Films that contain copper: electron affinity and ionisation energy

This entry collects 11 films that contain copper. For each one, the electron affinity and ionisation energy were calculated with PBEsol, and the runs were done in VASP.

| crystal | crystal structure | film | electron affinity (eV) | ionisation energy (eV) |
|---|---|---|---|---|
| V2CuO6(100) | P-1 | 6.9 Å | 6.3 | 6.741 |
| TaCuS3(001) | Pnma | 17.5 Å | 5.2 | 5.529 |
| ZnCuO2(110) | – | 8 Å, Cu at the surface | 4.7 | 4.782 |
| CuAgBrCl(11-20) | P3m1 | 7.9 Å | 4.4 | 5.558 |
| GaCuTe2(110) | I-42d | 4.2 Å | 3.8 | 5.021 |
| BaCu2S2(100) | I4/mmm | 7.7 Å | 3.3 | 3.779 |
| CuI(110) | zinc blende | 18.9 Å | 3.3 | 4.664 |
| CaCuSb(11-20) | P6_3/mmc | 4.4 Å | 3.2 | 4.114 |
| KCu3S2(100) | C2/m | 19.8 Å | 3.1 | 3.460 |
| LiCuBr2(100) | Pmn2_1 | 8.0 Å | 3.1 | 5.179 |
| RbKCu2O4(010) | Amm2 | 4.7 Å | 2.3 | 3.161 |

There is a general tendency for a larger electron affinity to go with a higher ionisation energy. Do not expect it to hold for every pair. The trend does not hold for BaCu2S2(100) compared with LiCuBr2(100). Although BaCu2S2(100) has the larger electron affinity, 3.3 eV against 3.1 eV, its ionisation energy of 3.779 eV is lower than the 5.179 eV of LiCuBr2(100). The electron affinity spans a range from 2.3 eV for RbKCu2O4(010) up to 6.3 eV for V2CuO6(100), which mark the smallest and largest values in the set.